### Density and mean nearest-neighbour distance of crystals that contain arsenic

We calculated the density and mean nearest-neighbour distance of 11 crystals that contain arsenic with SevenNet-l3i5 in SevenNet. The results are collected in the table below. The mean atomic mass in the table is not a result of the calculations. It follows directly from the chemical formula.

| crystal | density (g/cm³) | mean atomic mass (u) | mean nearest-neighbour distance (Å) |
|---|---|---|---|
| AlAs (wurtzite) | 3.59 | 50.95 | 2.477 |
| Al3SbAs2 (P3m1) | 3.79 | 58.76 | 2.534 |
| ScAsO4 (I4_1/amd) | 4.24 | 30.65 | 1.794 |
| CdGeAsP (R3m) | 4.71 | 72.73 | 2.436 |
| GaIn2As2P (Cm) | 5.00 | 80.03 | 2.493 |
| Ga2SbAs (P3m1) | 5.23 | 84.03 | 2.540 |
| BaAs2 (P6/mmm) | 5.32 | 95.72 | 3.014 |
| Cd2Ge2Bi2AsP (C2) | 6.14 | 111.74 | 2.568 |
| MnCrAs2 (P-3m1) | 6.53 | 64.19 | 2.524 |
| BiAsO4 (Cmmm) | 7.31 | 57.98 | 1.951 |
| TaWMoAs3 (Amm2) | 11.20 | 114.25 | 2.576 |

Among these crystals, the mean nearest-neighbour distance ranges from 1.794 Å for ScAsO4 to 3.014 Å for BaAs2. In general, the mean nearest-neighbour distance is larger where the mean atomic mass is higher, although there are exceptions. Compare CdGeAsP and Al3SbAs2. CdGeAsP has the higher mean atomic mass, 72.73 u against 58.76 u. Its mean nearest-neighbour distance, however, is smaller: 2.436 Å against 2.534 Å. For Al3SbAs2 and BiAsO4, the mean atomic mass is 58.76 u and 57.98 u, respectively, which is nearly the same. The mean nearest-neighbour distance is 2.534 Å and 1.951 Å, which is clearly different.